**Computed densities of states near the Fermi level for crystals that contain platinum**

Using AM05 in VASP, we calculated the densities of states near the Fermi level of 11 crystals that contain platinum, and the results are listed below. The structures used here had been relaxed beforehand with a different method, PBEsol. Mean atomic mass needs no calculation of the crystal. It is fixed by the formula.

| crystal | structure | DOS within 0.2 eV of the Fermi level (states/eV per atom) | mean atomic mass (u) |
|---|---|---|---|
| Nb3Pt | Pm-3n | 1.208 | 118 |
| Cu6PtIr3 | P-6m2 | 0.940 | 115 |
| CoPtB | Ima2 | 0.873 | 88 |
| Fe2Co3Ni2Pt | Pmmm | 0.825 | 75 |
| ScPt2W | Amm2 | 0.481 | 155 |
| Al5NiPt | R3m | 0.397 | 56 |
| Al3Ni2Pt | Cmmm | 0.384 | 66 |
| NiPtSiGe | Pmn2_1 | 0.290 | 89 |
| CoPtSiGe | Pm | 0.261 | 89 |
| PdPtSiGe | Pm | 0.248 | 101 |
| CoPtSiGe | P2_1/m | 0.215 | 89 |

No clear pattern connects mean atomic mass with density of states near the Fermi level across the table. At the top end of the density of states near the Fermi level range sits Nb3Pt with 1.208 states/eV per atom, and at the bottom end sits CoPtSiGe (P2_1/m) with 0.215 states/eV per atom. A mean density of states near the Fermi level of 0.254 states/eV per atom applies to the 4 crystals that contain germanium, against 0.730 states/eV per atom for all other entries.